### Values of gap between filled and empty levels and maximum atomic spin moment across point defects in crystals that contain manganese

Below are calculated gap between filled and empty levels and maximum atomic spin moment for 9 point defects in crystals that contain manganese. The method throughout is LAK, and the code is VASP. Keep in mind that the geometries were taken from a PBEsol relaxation done beforehand.

| crystal | crystal structure | defect | gap between filled and empty levels (eV) | max. spin moment of an atom (μB) |
|---|---|---|---|---|
| Li2MnO2 | P-3m1 | 25% N | 0.000 | 4.49 |
| MnO | R-3m | O vacancy, cell of 27 atoms | 1.521 | 4.46 |
| MnWO4 | P2/c | Mo-doped, cell of 24 atoms | 0.752 | 4.41 |
| TiMnO3 | R3c | Mn vacancy, cell of 39 atoms | 0.274 | 4.40 |
| MnCr2O4 | spinel | Bi-doped, cell of 28 atoms | 0.000 | 4.37 |
| MnS | R-3m | Se-doped, cell of 28 atoms | 1.722 | 4.31 |
| Mn2SeS | R-3m | Se vacancy, cell of 27 atoms | 0.037 | 4.28 |
| MnSe | NiAs type | O interstitial, cell of 37 atoms | 0.354 | 4.28 |
| K2V2MnO7 | P-42_1m | Zr-doped, cell of 24 atoms | 0.354 | 4.26 |

In this table, the gap between filled and empty levels and the maximum atomic spin moment show no clear relation to each other.